Table of densities of states near the Fermi level for crystals that contain chlorine

We calculated the densities of states near the Fermi level of 7 crystals that contain chlorine with r2SCAN, using VASP 6.6.1. The table collects the results. The crystal structures were relaxed beforehand with rev-vdW-DF2, a different method from the one used here. Unlike the other columns, the mean atomic mass is taken from the formula alone.

\begin{tabular}{lrr}
\hline
crystal & DOS within 0.2 eV of the Fermi level (states/eV per atom) & mean atomic mass (u) \\
\hline
ZrTiCl6 (P-31m) & 0.42 & 44.0 \\
FeCl3 (P6\_3/mcm) & 0.39 & 40.5 \\
MgNiN2Cl2 (Amm2) & 0.35 & 30.3 \\
CdGePCl (P3m1) & 0.23 & 62.9 \\
Ga2SbCl (P-6m2) & 0.23 & 74.2 \\
CdPbAsCl (P3m1) & 0.21 & 107.5 \\
Au2ICl (Amm2) & 0.12 & 139.1 \\
\hline
\end{tabular}

Crystals with a higher mean atomic mass mostly have a lower density of states near the Fermi level. ZrTiCl6 and MgNiN2Cl2 go against this. ZrTiCl6 has the higher mean atomic mass, 44.0 u to 30.3 u, while its density of states near the Fermi level of 0.42 states/eV per atom is higher than the 0.35 states/eV per atom of MgNiN2Cl2. The density of states near the Fermi level ranges from 0.12 states/eV per atom for Au2ICl up to 0.42 states/eV per atom for ZrTiCl6.